## Calculated formation energy, density and volume per atom of crystals that contain carbon

We calculated the formation energy, density and volume per atom of 12 crystals that contain carbon. The method was PBE, and the program was VASP 6.6.1. The mean atomic mass is not a calculated result. It follows from the formula.

| crystal | structure | formation energy (eV/atom) | density (g/cm³) | mean atomic mass (u) | volume per atom (Å³) |
|---|---|---|---|---|---|
| Au6TeC | P-6m2 | 0.7454 | 13.758 | 165.18 | 19.94 |
| Hf3TaC4 | R-3m | -0.9467 | 13.036 | 95.56 | 12.17 |
| TaWCO | P3m1 | -0.4954 | 12.661 | 98.20 | 12.88 |
| NbGaC2 | P3m1 | 0.3606 | 5.621 | 46.66 | 13.79 |
| Pt4C | Pm-3m | 0.4550 | 18.232 | 158.47 | 14.43 |
| Al4GeC2 | R3m | 0.1165 | 3.325 | 29.23 | 14.60 |
| TiZnTeC | R3m | 0.2441 | 5.285 | 63.21 | 19.86 |
| HfTa2SiC2 | P3m1 | -0.6015 | 11.991 | 98.75 | 13.68 |
| HfV2C3 | C2/m | -0.5745 | 8.610 | 52.73 | 10.17 |
| NbVC2 | Fd-3m | -0.5154 | 6.857 | 41.97 | 10.16 |
| Si3Ge3Sn2C2 | Imm2 | 0.4258 | 4.966 | 56.36 | 18.84 |
| GeSn3C2 | P3m1 | 0.7376 | 6.134 | 75.46 | 20.43 |

- The volume per atom ranges from 10.16 Å³ for NbVC2 to 20.43 Å³ for GeSn3C2.
- The formation energy and the volume per atom tend to rise together. A higher formation energy usually comes with a larger volume per atom.
- Compare Pt4C and TiZnTeC: formation energy 0.4550 eV/atom and 0.2441 eV/atom, volume per atom 14.43 Å³ and 19.86 Å³. Here the crystal with the higher formation energy has the smaller volume per atom, against the trend.
- The mean volume per atom is 12.01 Å³ for the 3 crystals that contain hafnium, and 16.10 Å³ for the rest.